Crystals of space group R3m and their density, formation energy, band gap and volume per atom

Listed here are 7 crystals of space group R3m together with their density, formation energy, band gap and volume per atom. The calculations used PBE as implemented in CP2K. Densities from PBE are usually slightly too low, because the volumes it gives are slightly larger than measured.

```
crystal,density (g/cm³),formation energy (eV/atom),band gap (eV),volume per atom (Å³)
InCuSe2,5.4,-0.3948,0.0,25.653
Hg7Te5Se2,7.3,-0.1744,0.0,35.585
LiScTe2,3.7,-0.9559,1.2,34.089
Si3SnO8,2.3,-2.1425,3.1,19.889
Si3Ge2C5,4.3,0.0546,1.5,11.177
Si5Ge3,3.4,0.0191,0.7,21.628
VWCN,11.0,-0.4049,0.0,9.883
```

On the whole, band gap runs against density: where the density is higher, the band gap tends to be smaller. Compare Si3Ge2C5 with Si5Ge3. Si3Ge2C5 has the higher density, 4.3 g/cm³ against 3.4 g/cm³, and still its band gap of 1.5 eV is larger than the 0.7 eV of Si5Ge3. A mean band gap of 1.8 eV holds for the 3 crystals that contain silicon, against 0.3 eV for the rest.